The values in this table are calculated effective hole mass and Debye temperature for 9 crystals that contain phosphorus, obtained with HSE06 as implemented in the unnamed code. Some of these crystals exist only on paper. Calculations like these do not show whether they can be made.

| crystal | structure | hole mass (mₑ) | elastic Debye temperature (K) |
|---|---|---|---|
| PNO | I2_12_12_1 | 2.052 | 657.2 |
| ZnGeP2 | P-4m2 | 0.220 | 437.8 |
| Zn3SiGe2P6 | C2 | 0.252 | 458.4 |
| Al5InP6 | C222 | 0.336 | 491.6 |
| Al2B4Sb2As3P | Cm | 0.272 | 511.9 |
| Zn3Si2GeP6 | C2 | 0.279 | 481.7 |
| Ga2CuPS2 | I-4m2 | 0.404 | 389.9 |
| Na3P | ReO3 type | 1.324 | 253.1 |
| ZnSiP2 | P-4m2 | 0.299 | 508.6 |

Sorting the crystals by Debye temperature reveals no clear pattern in the effective hole mass. The Debye temperature is highest for PNO (657.2 K) and lowest for Na3P (253.1 K).